Below are 6 crystals of space group R-3m that contain iodine. The effective electron mass, effective hole mass, band gap and lattice parameter a shown for them are PBEsol results from GPAW 26.7.0.

| crystal | electron mass (mₑ) | hole mass (mₑ) | band gap (eV) | a (Å) |
|---|---|---|---|---|
| KIF2 | 2.137 | 2.27 | 2.557 | 5.88 |
| RbIF2 | 1.408 | 2.00 | 2.499 | 5.87 |
| CsIF2 | 0.948 | 1.82 | 2.471 | 5.99 |
| Ba2PI | 0.428 | 1.17 | 1.117 | 4.69 |
| NaCuI2 | 0.387 | 0.96 | 1.411 | 4.18 |
| KNaI2 | 0.291 | 0.89 | 3.709 | 4.71 |

In the table, CsIF2 has the largest lattice parameter a. That value is 5.99 Å. At the other end sits NaCuI2, with 4.18 Å. Put the lattice parameter a next to the effective electron mass. Where the lattice parameter a is larger, the effective electron mass is mostly larger as well. Compare CsIF2 with KIF2. The lattice parameter a is 5.99 Å for CsIF2 and 5.88 Å for KIF2. The effective electron mass is 0.948 mₑ for CsIF2 and 2.137 mₑ for KIF2. So here the trend breaks, since the effective electron mass of CsIF2 is smaller. Look at the 3 crystals that contain fluorine. On average their lattice parameter a is 5.91 Å. For the rest it is 4.53 Å. Look at KIF2 5.88 Å, RbIF2 5.87 Å, CsIF2 5.99 Å. Only one element changes, going down a group. The lattice parameter a shows no steady direction.